Crystals that contain cadmium: calculated band gaps

Using GLLB-SC in GPAW 26.7.0, we computed the band gaps of 10 crystals that contain cadmium. The table summarizes what came out. Before these calculations, all structures had been relaxed with r2SCAN. The mean atomic mass follows from the formula, so it does not depend on the method used.

| crystal | band gap (eV) | mean atomic mass (u) |
|---|---|---|
| CdPb3Te2Se2 (P2_1/m) | 1.1 | 143.4 |
| MgCdHg2Te4 (Pmm2) | 0.8 | 131.0 |
| ZnCd2HgSe4 (Pm) | 0.8 | 100.8 |
| Cd2TeS (P-4m2) | 1.3 | 96.1 |
| CdSe (wurtzite) | 1.5 | 95.7 |
| Zn2Cd2TeSe3 (Cm) | 1.0 | 90.0 |
| BaCd2P2 (P-3m1) | 1.4 | 84.8 |
| Cd4TeS3 (P-43m) | 1.7 | 84.2 |
| CdGeP2 (I-42d) | 1.6 | 61.7 |
| CaCdPF (P4/nmm) | 2.5 | 50.6 |

Sorting by band gap and by mean atomic mass gives broadly opposite orders, since crystals with a larger band gap tend to have a lower mean atomic mass. When CdPb3Te2Se2 and ZnCd2HgSe4 are compared, the tendency is reversed: CdPb3Te2Se2 has the larger band gap, 1.1 eV against 0.8 eV, yet its mean atomic mass is higher, 143.4 u against 100.8 u. A second exception is Cd2TeS, which has a larger band gap than Zn2Cd2TeSe3 (1.3 eV against 1.0 eV), yet its mean atomic mass is higher than that of Zn2Cd2TeSe3 (96.1 u against 90.0 u).